### Calculated surface energy, density of states near the Fermi level, work function and mean nearest-neighbour distance of films that contain carbon

Listed: 19 films that contain carbon, with their surface energy, density of states near the Fermi level, work function and mean nearest-neighbour distance from PBEsol calculations in the unnamed code.

```
crystal           crystal structure    film  surface energy (J/m²)  DOS within 0.2 eV of the Fermi level (states/eV per atom)  work function (eV)  mean nearest-neighbour distance (Å)
Zr2AlC(10-10)              P6_3/mmc  14.2 Å                  2.383                                                       0.53                3.76                               2.4087
Hf6Al2CN(110)                  C2/m   9.5 Å                  2.529                                                       0.86                3.43                               2.3033
Ti2InC(11-20)              P6_3/mmc   4.7 Å                  2.394                                                       0.86                3.84                               2.2477
ZrHf2C3(10-10)                P-3m1  11.3 Å                  4.186                                                       0.48                3.86                               2.2074
Hf2CN(10-10)                  P-3m1   5.5 Å                  2.696                                                       0.75                3.50                               2.1857
Zr2Hf2CN3(11-20)                R3m   8.1 Å                  3.138                                                       0.42                3.10                               2.1701
NbC(110)                  rock salt   9.4 Å                  3.350                                                       0.42                3.87                               2.1584
HfTa2NbC4(010)                 C2/m   6.3 Å                  3.649                                                       0.43                4.07                               2.1178
TaNbC2(10-10)                  R-3m   3.6 Å                  3.109                                                       0.49                3.76                               2.0936
HfTiCN(11-20)                   R3m   7.8 Å                  3.348                                                       0.28                3.38                               2.0870
TiVC2(110)                   P4/mmm   8.4 Å                  1.557                                                       0.32                4.17                               2.0382
Mo6C5(110)                     C2/m   4.4 Å                  2.524                                                       0.79                4.01                               2.0154
VMoC(100)                     I-4m2   8.3 Å                  2.479                                                       0.91                4.36                               2.0046
TiCrC2(11-20)                  R-3m   4.4 Å                  3.259                                                       0.60                4.35                               1.9667
W2CO(11-20)                    P3m1   5.9 Å                  1.293                                                       0.40                4.31                               1.9616
ZnAl3C3(11-20)                  R3m   8.4 Å                  1.894                                                       0.39                4.90                               1.9578
Ti3MoSi2C6(100)                  C2  14.5 Å                  1.580                                                       0.34                3.94                               1.9070
PaC2(001)                    I4/mmm  12.2 Å                  1.754                                                       0.90                4.66                               1.6781
LuC2(100)                    I4/mmm   3.5 Å                  1.217                                                       0.25                3.86                               1.6571
```

- Work function and mean nearest-neighbour distance mostly run opposite: a larger work function usually means a smaller mean nearest-neighbour distance.
- An exception: the work function of ZrHf2C3(10-10) is larger than that of HfTiCN(11-20) (3.86 eV against 3.38 eV), but its mean nearest-neighbour distance is larger (2.2074 Å against 2.0870 Å).
- Of all entries, Zr2AlC(10-10) has the largest mean nearest-neighbour distance and LuC2(100) the smallest: 2.4087 Å and 1.6571 Å.